## Crystals of space group Cmc2_1, calculated volume per atom and density

Calculations with r2SCAN in the unnamed code were performed for 6 crystals of space group Cmc2_1, and the resulting volume per atom and density are collected in the table below. The mean atomic mass in the table is not a result of the calculations but follows from the formula.

| crystal | volume per atom (Å³) | density (g/cm³) | mean atomic mass (u) |
|---|---|---|---|
| B3H5 | 9.6 | 0.81 | 5 |
| HBr | 24.0 | 2.80 | 40 |
| SiC | 10.3 | 3.22 | 20 |
| CsOH | 18.6 | 4.47 | 50 |
| Ga2InN3 | 12.6 | 6.50 | 49 |
| PbS | 27.7 | 7.17 | 120 |

In this set, the density is highest for PbS and lowest for B3H5, with values of 7.17 g/cm³ and 0.81 g/cm³. For most entries, a higher density is accompanied by a higher mean atomic mass. An exception is found in SiC and HBr: SiC has the higher density of the two (3.22 g/cm³ against 2.80 g/cm³), yet its mean atomic mass is lower than that of HBr (20 u against 40 u). The lower density of HBr compared with SiC results from the room taken up by its atoms: the volume per atom is 24.0 Å³ for HBr against 10.3 Å³ for SiC. The mean atomic mass of HBr is in fact larger, but density is mass per volume, and the difference in volume is the greater effect. For the 3 crystals that contain hydrogen, the mean density is 2.69 g/cm³. For the remaining crystals it is 5.63 g/cm³.